Crystals of space group Imma: volume per atom and band gap

The table below gives the volume per atom and band gap of 10 crystals of space group Imma, calculated with r2SCAN in the unnamed code. The column of mean atomic mass follows directly from each formula rather than from the calculations.

<table>
<tr><th>crystal</th><th>volume per atom (Å³)</th><th>mean atomic mass (u)</th><th>band gap (eV)</th></tr>
<tr><td>LaAg2</td><td>24.346</td><td>118.2</td><td>0.00</td></tr>
<tr><td>RuPbO3</td><td>12.373</td><td>71.3</td><td>0.00</td></tr>
<tr><td>BaHfV2O7</td><td>12.162</td><td>48.2</td><td>0.00</td></tr>
<tr><td>RbNbWO6</td><td>15.475</td><td>50.9</td><td>3.14</td></tr>
<tr><td>CsNbWO6</td><td>15.620</td><td>56.2</td><td>3.13</td></tr>
<tr><td>KNbWO6</td><td>15.419</td><td>45.8</td><td>3.17</td></tr>
<tr><td>Na2AlNiF7</td><td>11.692</td><td>24.1</td><td>3.36</td></tr>
<tr><td>TaAlCu</td><td>14.316</td><td>90.5</td><td>0.00</td></tr>
<tr><td>NbCrMo</td><td>15.460</td><td>80.3</td><td>0.00</td></tr>
<tr><td>Ca3GeO</td><td>20.853</td><td>41.8</td><td>0.39</td></tr>
</table>

There is a general tendency for a higher mean atomic mass to be accompanied by a smaller band gap. The tendency does not hold for RbNbWO6 and Ca3GeO. Here the crystal with the higher mean atomic mass, RbNbWO6 (50.9 u against 41.8 u), has the larger band gap (3.14 eV against 0.39 eV). Of the crystals listed, 3 contain tungsten. Their mean band gap is 3.15 eV, compared with 0.54 eV for the others. Down the group the band gap decreases without interruption (KNbWO6 3.17 eV, RbNbWO6 3.14 eV, CsNbWO6 3.13 eV).

Whether every crystal listed here can actually be made is not established by these calculations. Some are known only on paper.